## Crystals that contain aluminium: band gap and effective electron mass

For 10 crystals that contain aluminium, the table gives the band gap and effective electron mass as revTPSS calculations in VASP yield them. The structures we use had previously been relaxed with a different method, PBEsol. The calculations play no part in the mean atomic mass, which the formula already gives.

| crystal | band gap (eV) | electron mass (mₑ) | mean atomic mass (u) |
|---|---|---|---|
| LaYAl2O6 (I-42m) | 3.7 | 0.61 | 37.8 |
| Al5Sb2As2P (R3m) | 0.6 | 0.33 | 55.9 |
| InAlN2 (P-4m2) | 1.0 | 0.14 | 42.5 |
| Al3Ga2AsP4 (R3m) | 1.4 | 0.33 | 41.9 |
| ScAl2InN4 (I-4) | 2.5 | 0.29 | 33.7 |
| ScAlN2 (P-4m2) | 2.1 | 0.60 | 25.0 |
| SrZrAl2O6 (R32) | 3.7 | 1.61 | 32.9 |
| YAlGa2N4 (P-42m) | 1.4 | 0.20 | 38.9 |
| Al2InAsP2 (P3m1) | 0.7 | 0.33 | 50.9 |
| YAl4N5 (I4/m) | 2.4 | 0.38 | 26.7 |

Averaged over the 3 crystals that contain phosphorus, the band gap comes to 0.9 eV, compared with 2.4 eV for the rest. The table shows a tendency for the mean atomic mass to decrease as the band gap increases. LaYAl2O6 and ScAlN2 run against this trend: LaYAl2O6 has the larger band gap (3.7 eV against 2.1 eV), yet its mean atomic mass is higher, 37.8 u against 25.0 u.